## Effective hole mass and band gap of crystals of space group Imm2 that contain germanium

Here we give the effective hole mass and band gap of 11 crystals of space group Imm2 that contain germanium. The values come from r2SCAN calculations in VASP 6.6.1.

```
crystal,hole mass (mₑ),band gap (eV)
ZrSi2GeO8,1.6,3.427
CaGe6N8,1.5,3.426
BaGe6N8,1.3,3.418
SrGe6N8,1.4,3.399
Si3Ge3N8,0.8,2.693
Si5Ge,0.2,0.757
Si7Ge3,0.2,0.693
Si3Ge2,0.2,0.591
SiGe9,0.1,0.540
Si2Ge3Sn,0.1,0.472
Si4GeSn,0.2,0.377
```

The effective hole mass and the band gap tend to rise together. A larger effective hole mass usually comes with a larger band gap. Compare Si4GeSn and SiGe9: effective hole mass 0.2 mₑ and 0.1 mₑ, band gap 0.377 eV and 0.540 eV. Here the crystal with the larger effective hole mass has the smaller band gap, against the trend. In the series CaGe6N8 3.426 eV, SrGe6N8 3.399 eV, BaGe6N8 3.418 eV, one element moves down its group. The band gap does not change in one direction.